## The substitution energy, distance to the site's neighbours and change in volume per atom of lead-doped crystals

Set out below are the substitution energy, distance to the site's neighbours and change in volume per atom of 8 lead-doped crystals. Every value was calculated with VASP, using PBE.

| crystal | crystal structure | defect | substitution energy (eV) | mean distance to neighbours (Å) | change in volume (%) |
|---|---|---|---|---|---|
| Ag2BrCl | Imma | Pb-doped, cell of 32 atoms | -0.1 | 2.961 | 3.16 |
| GaInAs2 | R3m | Pb-doped, cell of 28 atoms | 1.1 | 2.826 | 2.99 |
| ZrHfCN | P4/mmm | Pb-doped, cell of 32 atoms | 7.0 | 2.486 | 2.82 |
| GaAlSb2 | P-4m2 | Pb-doped, cell of 32 atoms | 1.1 | 2.967 | 2.60 |
| AlN | wurtzite | Pb-doped, −1.5% biaxial strain in the (0001) plane, cell of 36 atoms | 7.1 | 2.234 | 2.36 |
| GaInP2 | P-4m2 | Pb-doped, cell of 32 atoms | 1.6 | 2.696 | 1.60 |
| PtIrMo6 | Pm-3 | Pb-doped, cell of 32 atoms | 2.4 | 2.871 | 1.32 |
| MgCu4Sn | F-43m | Pb-doped, cell of 24 atoms | 0.6 | 3.009 | 1.20 |

On the whole, crystals with a larger distance to the site's neighbours have a lower substitution energy, though the tendency is not without exceptions. The tendency does not hold for Pb-doped GaAlSb2 and Pb-doped Ag2BrCl. Although the distance to the site's neighbours of Pb-doped GaAlSb2 is larger (2.967 Å as against 2.961 Å), its substitution energy of 1.1 eV is higher than the -0.1 eV of Pb-doped Ag2BrCl.